For 8 crystals of two elements, the maximum zone-centre phonon frequency without LO shift, minimum optical phonon frequency and minimum direct gap were calculated with LDA, using SIESTA 5.4.2, and are given in the following table.

| crystal | max. phonon at Γ, no LO shift (cm⁻¹) | min. optical phonon at Γ (cm⁻¹) | minimum direct gap (eV) |
|---|---|---|---|
| Li2O (Pn-3m) | 782 | -123 | 3.2 |
| Ta2O5 (Cmmm) | 892 | 18 | 2.7 |
| TiO2 (P4_2/mnm) | 820 | 105 | 1.8 |
| Li3N (P6/mmm) | 726 | -73 | 1.5 |
| MoO2 (R3m) | 732 | 491 | 1.4 |
| CdTe (wurtzite) | 158 | 26 | 0.7 |
| Si7Ge (P-4m2) | 511 | 98 | 0.6 |
| As2S3 (R-3m) | 342 | 83 | 0.3 |

The minimum direct gap ranges from 0.3 eV for As2S3 to 3.2 eV for Li2O. A higher maximum zone-centre phonon frequency without LO shift goes, as a rule, with a larger minimum direct gap. A counterexample is provided by Ta2O5 and Li2O. The maximum zone-centre phonon frequency without LO shift is 892 cm⁻¹ for Ta2O5 and 782 cm⁻¹ for Li2O, so that of Ta2O5 is higher. The minimum direct gap is 2.7 eV for Ta2O5 and 3.2 eV for Li2O, so that of Ta2O5 is smaller.

Imaginary phonon frequencies are listed as negative values in the table. Where such a value occurs, the structure is unstable in this form.